Below are mean nearest-neighbour distance and work function of 12 films that contain rhodium. All values were calculated in Quantum ESPRESSO 7.5 with PBE.

```
crystal         crystal structure                     film  mean nearest-neighbour distance (Å)  work function (eV)
PtRhPb4(110)                 Cmme                    7.6 Å                               2.8354                3.92
RhBi(10-10)                     –   7 Å, Bi at the surface                               2.7259                4.25
MgRh(110)               CsCl type                   11.0 Å                               2.6740                4.31
PtRh(11-20)                  R-3m                    9.7 Å                               2.6731                4.97
BaAgRhAs2(100)              I-4m2                    6.7 Å                               2.6597                3.51
CuRh(111)                       –   9 Å, Cu at the surface                               2.6300                4.67
CoRh2(001)                      –  12 Å, Co at the surface                               2.5785                4.39
RhRu(11-20)                  R-3m                    4.0 Å                               2.5230                4.45
Al2CoRh(110)               P4/mmm                    8.3 Å                               2.4754                4.86
RhGe(001)                       –  10 Å, Ge at the surface                               2.4660                4.48
Rh3Ge2As(100)                   –   9 Å, As at the surface                               2.4513                4.75
Rh2S3(0001)                  R-3c                    5.3 Å                               2.2385                5.02
```

At 5.02 eV, the work function of Rh2S3(0001) is the largest work function in the table. At 3.51 eV, that of BaAgRhAs2(100) is the smallest work function. Crystals with a larger work function mostly have a smaller mean nearest-neighbour distance. Compared with RhRu(11-20), PtRh(11-20) has the larger work function (4.97 eV against 4.45 eV), yet its mean nearest-neighbour distance of 2.6731 Å is larger than the 2.5230 Å of RhRu(11-20).